Using PBE in VASP 6.6.1, we calculated the formation energies of 16 crystals of space group P6/mmm that contain germanium, and the results are listed below. The mean atomic mass is not a calculated result. It follows directly from the formula.

```
crystal,formation energy (eV/atom),mean atomic mass (u)
SmMn6Si2Ge4,-0.301,63.6
PrNi3Ge2,-0.481,77.0
Ho2NiGe3,-0.727,101.1
TbV6In4Ge2,-0.147,82.2
HfMn6Si2Ge4,-0.338,65.8
TbMn6Ge6,-0.306,71.1
PrMn6Si2Ge4,-0.267,62.9
ErCr6Ge6,-0.193,70.4
Ca2CoGe3,0.308,59.5
MgCo6Ge6,-0.232,62.6
TmMn6Ge6,-0.313,71.9
DyMn2CoGe2,-0.268,79.4
ZrMn6Ge2Sn4,-0.122,80.1
ErNi6Si2Ge4,-0.447,66.6
DyMn6Ge2Sn4,-0.209,85.6
HoMn6Ge6,-0.311,71.6
```

The highest formation energy in the table belongs to Ca2CoGe3 (0.308 eV/atom). The lowest formation energy belongs to Ho2NiGe3 (-0.727 eV/atom). No clear pattern connects mean atomic mass with formation energy across the table. On average, the formation energy is -0.552 eV/atom for the 3 crystals that contain nickel, and -0.208 eV/atom for the others.